**Calculated minimum direct gap, ionisation energy and electron affinity of films that contain magnesium**

All values below come from PBEsol+D3 calculations in SIESTA 5.4.2 and give the minimum direct gap, ionisation energy and electron affinity of 8 films that contain magnesium. A prior relaxation with PBEsol supplies the structures used here.

| crystal | crystal structure | film | minimum direct gap (eV) | ionisation energy (eV) | electron affinity (eV) |
|---|---|---|---|---|---|
| Na2MgCl4(100) | Pbam | 10.3 Å | 4.1 | 6.492 | 2.4 |
| Mg3ZnS4(11-20) | R-3m | 3.6 Å | 3.4 | 6.239 | 2.8 |
| MgSiN2(100) | Pna2_1 | 10.6 Å | 2.4 | 4.667 | 2.4 |
| Mg2HgTe2Se(100) | Imm2 | 6.7 Å | 1.8 | 5.377 | 3.5 |
| MgZn4S5(100) | I-4 | 17.1 Å | 1.7 | 5.889 | 4.2 |
| MgCd3S4(010) | P2_1/m | 3.8 Å | 1.4 | 5.454 | 4.1 |
| MgZnO2(10-10) | R-3m | 4.3 Å | 1.1 | 3.859 | 2.8 |
| Mg3P2(11-20) | P-3m1 | 12.4 Å | 1.0 | 4.158 | 3.2 |

A higher ionisation energy mostly goes with a larger minimum direct gap. Compare MgZn4S5(100) with MgSiN2(100): the ionisation energy of MgZn4S5(100) is higher at 5.889 eV (against 4.667 eV), but its minimum direct gap of 1.7 eV is smaller than the 2.4 eV of MgSiN2(100). Of all entries, Na2MgCl4(100) has the largest minimum direct gap, 4.1 eV, and Mg3P2(11-20) the smallest, 1.0 eV.